This table brings together 7 films with (110) faces and their mean nearest-neighbour distance and surface energy. The numbers come from PBE calculations run in VASP 6.6.1.

| crystal | crystal structure | film | mean nearest-neighbour distance (Å) | surface energy (J/m²) |
|---|---|---|---|---|
| SiO2(110) | C222_1 | 8.8 Å | 1.6053 | 1.54 |
| NiPdGe2(110) | Pmm2 | 4.8 Å | 2.4467 | 0.63 |
| FeCo4(110) | I4/mmm | 7.1 Å | 2.4405 | 2.46 |
| TaP(110) | I4_1md | 5.9 Å | 2.4734 | 2.28 |
| NiSi2(110) | fluorite | 3.8 Å | 2.3122 | 1.20 |
| ZrCoSb(110) | half-Heusler | 6.5 Å | 2.5505 | 1.70 |
| Ca(110) | fcc | 17.4 Å | 3.8630 | 0.54 |

Of all the crystals in the table, Ca(110) has the largest mean nearest-neighbour distance at 3.8630 Å, while SiO2(110) has the smallest mean nearest-neighbour distance at 1.6053 Å. Sorting by mean nearest-neighbour distance leaves the surface energy scattered without a clear pattern. NiPdGe2(110) and FeCo4(110) have nearly the same mean nearest-neighbour distance (2.4467 Å and 2.4405 Å), but their surface energy differs clearly (0.63 J/m² against 2.46 J/m²).